Calculated longitudinal speed of sound and lattice parameter c across crystals of the CdI2 type that contain cobalt

Calculations with PET-OMat-S in UPET 0.3.1 supplied the longitudinal speed of sound and lattice parameter c shown here for 8 crystals of the CdI2 type that contain cobalt. Mean atomic mass is not a calculated result but follows from the chemical formula.

| crystal | mean atomic mass (u) | longitudinal speed of sound (km/s) | c (Å) |
|---|---|---|---|
| Co2Ag | 75.25 | 4.805 | 6.52 |
| Co2Rh | 73.59 | 5.719 | 6.22 |
| CoCu2 | 62.01 | 5.163 | 6.30 |
| Co2Cu | 60.47 | 5.563 | 6.18 |
| CoNi2 | 58.77 | 5.992 | 6.09 |
| VCo2 | 56.27 | 5.185 | 6.17 |
| Al2Co | 37.63 | 6.343 | 6.09 |
| Mg2Co | 35.85 | 4.607 | 6.80 |

Values of longitudinal speed of sound range from 4.607 km/s for Mg2Co up to 6.343 km/s for Al2Co. In general, a higher longitudinal speed of sound goes with a smaller lattice parameter c in this table. Co2Rh and VCo2 run against this tendency: Co2Rh has the higher longitudinal speed of sound of the two (5.719 km/s against 5.185 km/s), yet its lattice parameter c is larger (6.22 Å against 6.17 Å).